Computed ionisation energy and minimum direct gap for films with (11-20) faces

For 11 films with (11-20) faces, I calculated the ionisation energy and minimum direct gap with revPBE+D3(BJ) as implemented in VASP. The results are collected in the following table. I took the geometries from a prior relaxation with PBE.

| crystal | crystal structure | film | ionisation energy (eV) | minimum direct gap (eV) |
|---|---|---|---|---|
| CaAl2Ge2(11-20) | P-3m1 | 8.4 Å | 3.761 | 0.586 |
| Ge3Sn(11-20) | R3m | 6.4 Å, H-capped | 4.596 | 1.202 |
| GaIn2SbAs2(11-20) | P3m1 | 8.8 Å | 4.704 | 0.837 |
| In2SbP(11-20) | R3m | 8.9 Å | 4.764 | 0.914 |
| AlGaInAs3(11-20) | P3m1 | 6.3 Å | 5.026 | 0.718 |
| AlBAs2(11-20) | R3m | 7.4 Å | 5.028 | 1.026 |
| GaAlAs2(11-20) | R3m | 12.2 Å | 5.045 | 1.210 |
| AlInAs2(11-20) | R3m | 6.3 Å | 5.071 | 0.643 |
| Cd2SeS(11-20) | P3m1 | 8.6 Å | 5.889 | 1.792 |
| MgZnSeS(11-20) | P3m1 | 8.1 Å | 6.075 | 2.702 |
| MgCdSeS(11-20) | R3m | 8.4 Å | 6.084 | 2.272 |

MgCdSeS(11-20) has the highest ionisation energy in the table, at 6.084 eV, while the lowest ionisation energy, 3.761 eV, belongs to CaAl2Ge2(11-20). The ionisation energy and the minimum direct gap mostly rise together in this table: a higher ionisation energy usually goes with a larger minimum direct gap.

This does not hold for AlInAs2(11-20) and Ge3Sn(11-20). Although the ionisation energy of AlInAs2(11-20) is higher (5.071 eV compared with 4.596 eV), its minimum direct gap of 0.643 eV is smaller than the 1.202 eV of Ge3Sn(11-20). Of the crystals in the table, 3 contain selenium. Their mean ionisation energy is 6.016 eV, while that of the others is 4.749 eV.